**Calculated lattice parameter a, formation energy and density of crystals of space group Pmm2 that contain nitrogen**

The table below holds 10 crystals of space group Pmm2 that contain nitrogen. Its columns give the lattice parameter a, formation energy and density. The values come from calculations with PBEsol in GPAW 26.7.0.

<table>
<tr><th>crystal</th><th>a (Å)</th><th>formation energy (eV/atom)</th><th>density (g/cm³)</th></tr>
<tr><td>ZrTi3V2N6</td><td>2.9943</td><td>-1.61</td><td>6.124</td></tr>
<tr><td>AlBAsN</td><td>2.7143</td><td>-0.27</td><td>4.330</td></tr>
<tr><td>VWN2</td><td>2.7470</td><td>-0.88</td><td>11.750</td></tr>
<tr><td>TaMoCN</td><td>2.8330</td><td>-0.76</td><td>12.060</td></tr>
<tr><td>ZrNb3N4</td><td>2.9969</td><td>-1.48</td><td>8.284</td></tr>
<tr><td>AlBPN</td><td>2.7483</td><td>-0.41</td><td>3.094</td></tr>
<tr><td>NbVN2</td><td>2.7520</td><td>-1.29</td><td>7.465</td></tr>
<tr><td>TaVCN</td><td>2.8946</td><td>-0.74</td><td>10.762</td></tr>
<tr><td>AlBSbN</td><td>2.7625</td><td>-0.06</td><td>5.021</td></tr>
<tr><td>Zr2TaNbN4</td><td>3.0443</td><td>-1.61</td><td>9.658</td></tr>
</table>

- Crystals with a larger lattice parameter a mostly have a lower formation energy. This is a tendency, not a strict rule.
- Compare TaVCN with NbVN2. The lattice parameter a of TaVCN is larger, 2.8946 Å against 2.7520 Å. But the formation energy of TaVCN is higher, -0.74 eV/atom against -1.29 eV/atom.
- AlBSbN and VWN2 give another counterexample. Here AlBSbN has a larger lattice parameter a than VWN2, at 2.7625 Å versus 2.7470 Å. But the formation energy of AlBSbN is higher, at -0.06 eV/atom versus -0.88 eV/atom.
- AlBPN and NbVN2 are a useful pair. They share nearly the same lattice parameter a (2.7483 Å and 2.7520 Å). Yet their formation energy is clearly different (-0.41 eV/atom and -1.29 eV/atom).